Crystals of three elements and their calculated Young's modulus, mean nearest-neighbour distance and elastic constant C12

The Young's modulus, mean nearest-neighbour distance and elastic constant C12 given here for 13 crystals of three elements were obtained by calculation, with MACE-MPA-0 as the method and MACE as the code. Unlike the other columns, the mean atomic mass comes from the formula of each crystal rather than from the calculations.

```
crystal       structure  Young's modulus (GPa)  mean atomic mass (u)  mean nearest-neighbour distance (Å)  C12 (GPa)
Zr3Si3N8            P-6                  39.71                  33.6                                1.843      101.0
Ti2CrN3           P-3m1                 335.12                  31.6                                2.078      163.8
CaCuO2           P4/mmm                 174.27                  33.9                                2.085      142.2
MgHfO3           P4/mbm                 142.29                  50.2                                2.106      155.7
Al6As2C3           R-3m                  90.37                  31.6                                2.110       95.2
TaCrC2             R-3m                 390.54                  64.2                                2.111      162.9
Mn4CoP           P4/mcc                 165.00                  51.6                                2.265      159.8
Mn3Ga2Co3          R-3m                 129.63                  60.1                                2.478       95.9
FeNi2Pt            P3m1                 193.22                  92.1                                2.550      166.2
La2NiS4          I4/mmm                  61.69                  66.4                                2.622       72.4
ZnGaAu     half-Heusler                  21.31                 110.7                                2.658       69.3
Cd2TeS              R3m                  36.85                  96.1                                2.660       29.4
Ce2AsP             R-3m                 111.65                  96.5                                2.922       28.3
```

Looking at the elastic constant C12 column, FeNi2Pt stands at the top with 166.2 GPa, whereas Ce2AsP, at 28.3 GPa, has the lowest elastic constant C12 of the table. Across the table, crystals with a higher elastic constant C12 mostly have a higher Young's modulus as well, although the link is not strict. The comparison between Zr3Si3N8 and Ce2AsP departs from this pattern, since Zr3Si3N8 has the higher elastic constant C12, 101.0 GPa against 28.3 GPa, while its Young's modulus is lower, 39.71 GPa against 111.65 GPa. With elastic constant C12 values of 162.9 GPa and 159.8 GPa, TaCrC2 and Mn4CoP are close in this respect, but their Young's modulus values of 390.54 GPa and 165.00 GPa set them clearly apart.